Crystals of space group R-3m that contain oxygen: minimum optical phonon frequency and band gap

This brief collects calculated values of minimum optical phonon frequency and band gap for 12 crystals of space group R-3m that contain oxygen. All calculations were done with r2SCAN in VASP 6.6.1.

```
crystal   min. optical phonon at Γ (cm⁻¹)  band gap (eV)
YOF                                   138           5.50
CuCrO2                                138           1.62
Mg3Cd2O5                               76           2.37
ZrHfO4                                107           3.98
NiPdO2                                148           0.00
MgPdO2                               −191           0.00
CoPdO2                                163           0.00
BaHgO2                                 76           2.75
LaAgO2                                 85           3.31
KCoO2                                 146           1.72
KGdO2                                 100           3.78
HgPbO2                                 39           1.31
```

Taking only the 3 crystals that contain palladium, the band gap averages 0.00 eV. The remaining crystals average 2.93 eV. Knowing the minimum optical phonon frequency of a crystal here says little about its band gap. In this table, a negative phonon frequency stands for an imaginary frequency. It means that the structure is not stable in this form.